Below you will find 9 crystals of two elements, together with their elastic constant C11 and formation energy. These numbers were calculated using VASP and r2SCAN.

```
crystal   structure  C11 (GPa)  formation energy (eV/atom)
Cr2Al        I4/mmm        383                      0.0264
TiNi3    Cu3Au type        315                     -0.4532
HfH2         I4/mmm        252                     -0.5420
BeS        wurtzite        195                     -1.2195
TaSe4        P4/mcc        127                     -0.5502
Mg3Bi    Cu3Au type         54                     -0.1105
SrSn2        P6/mmm         47                     -0.4703
KBr       CsCl type         46                     -2.0271
Cs3Sr    Cu3Au type          3                      0.1391
```

Knowing the formation energy of a crystal in this table tells us little about its elastic constant C11.